Listed below are 10 crystals of three elements with their effective hole mass and maximum zone-centre phonon frequency without LO shift, as computed with PBEsol in Quantum ESPRESSO.

```
crystal	structure	hole mass (mₑ)	max. phonon at Γ, no LO shift (cm⁻¹)
Tl2IBr	P4/mmm	0.291	66.86
Ba2AuP	Heusler	0.214	145.31
MgPbSe2	R-3m	0.248	217.27
Ca2MgSe3	Immm	0.375	226.55
MgZn5Te6	P3m1	0.240	288.50
YAgS2	P3m1	0.558	320.82
Ba2MgO3	P-3m1	1.025	473.06
Na2PtF6	P-3m1	3.313	590.74
CuPN2	I-42d	1.720	981.89
ZnSiN2	P3m1	0.638	1005.31
```

The table shows a tendency for the maximum zone-centre phonon frequency without LO shift to rise with the effective hole mass. Tl2IBr and MgZn5Te6 are one exception. Tl2IBr has the larger effective hole mass of the two, 0.291 mₑ compared with 0.240 mₑ, while its maximum zone-centre phonon frequency without LO shift, 66.86 cm⁻¹, is lower than that of MgZn5Te6, 288.50 cm⁻¹. Na2PtF6 and ZnSiN2 also run counter to the tendency. Although Na2PtF6 has the larger effective hole mass, at 3.313 mₑ compared with 0.638 mₑ, its maximum zone-centre phonon frequency without LO shift of 590.74 cm⁻¹ is lower than the 1005.31 cm⁻¹ of ZnSiN2.